We report maximum gap near the Fermi level and distance to the site's neighbours of 12 mercury-doped crystals, all computed with PBEsol using the unnamed code.

```
crystal    crystal structure                             defect  max. gap near the Fermi level (eV)  mean distance to neighbours (Å)
NbAlO4                  Pbcn         Hg-doped, cell of 48 atoms                                 2.1                           2.1885
GaInO3              P6_3/mmc         Hg-doped, cell of 40 atoms                                 0.7                           2.2738
BP                  wurtzite         Hg-doped, cell of 72 atoms                                 0.5                           2.3147
ZnS                   P6_3mc         Hg-doped, cell of 32 atoms                                 1.8                           2.4892
Al6GaP7                   Cm         Hg-doped, cell of 42 atoms                                 1.3                           2.5022
MgZn2CdS4               P3m1         Hg-doped, cell of 32 atoms                                 1.4                           2.5040
AlIn3P4                P-43m         Hg-doped, cell of 32 atoms                                 0.9                           2.5236
Ga5As4P                   Cm         Hg-doped, cell of 30 atoms                                 0.4                           2.5704
Mg2ZnSe2S             Cmc2_1         Hg-doped, cell of 48 atoms                                 2.2                           2.5801
AlIn3Se4                   –  Hg-doped, sheet, cell of 24 atoms                                 1.6                           2.7302
CdTe                wurtzite         Hg-doped, cell of 36 atoms                                 0.6                           2.8187
ScTlS2              P6_3/mmc         Hg-doped, cell of 32 atoms                                 0.6                           3.1125
```

Extremes of distance to the site's neighbours: Hg-doped ScTlS2 at 3.1125 Å and Hg-doped NbAlO4 at 2.1885 Å. No clear trend links the distance to the site's neighbours to the maximum gap near the Fermi level for these crystals. For Hg-doped ZnS and Hg-doped AlIn3P4, the distances to the site's neighbours are close (2.4892 Å, 2.5236 Å), the maximum gaps near the Fermi level distinctly apart (1.8 eV, 0.9 eV).